## Transverse speed of sound, shear modulus and bulk modulus for a set of crystals of two elements

This section collects transverse speed of sound, shear modulus and bulk modulus for 10 crystals of two elements. The values are results of SevenNet-l3i5 calculations carried out with SevenNet. Note on the table: the mean atomic mass follows from the formula and is not an output of the calculations.

```
crystal	mean atomic mass (u)	transverse speed of sound (km/s)	shear modulus (GPa)	bulk modulus (GPa)
SrAl2 (cubic Laves)	47	2.563	22	48.6
Si3Sn5 (P3m1)	85	1.833	16	51.7
GeSn (Pmma)	96	1.621	14	52.8
InAs (rock salt)	95	1.805	22	58.0
ScIn3 (Cu3Au type)	97	1.397	14	58.4
Si3Ge7 (Imm2)	59	2.841	35	74.5
NbP (WC type)	62	4.425	125	185.9
NiMo (P2/m)	77	2.167	45	238.1
FeRu (C2/m)	78	3.052	99	274.2
RuRe5 (P-62m)	172	2.071	82	361.6
```

There is a general tendency for the transverse speed of sound to be higher in crystals whose shear modulus is higher. An exception is found in RuRe5 and SrAl2. The shear modulus is 82 GPa for RuRe5 and 22 GPa for SrAl2, so RuRe5 has the higher shear modulus, while its transverse speed of sound, 2.071 km/s, is lower than that of SrAl2, 2.563 km/s.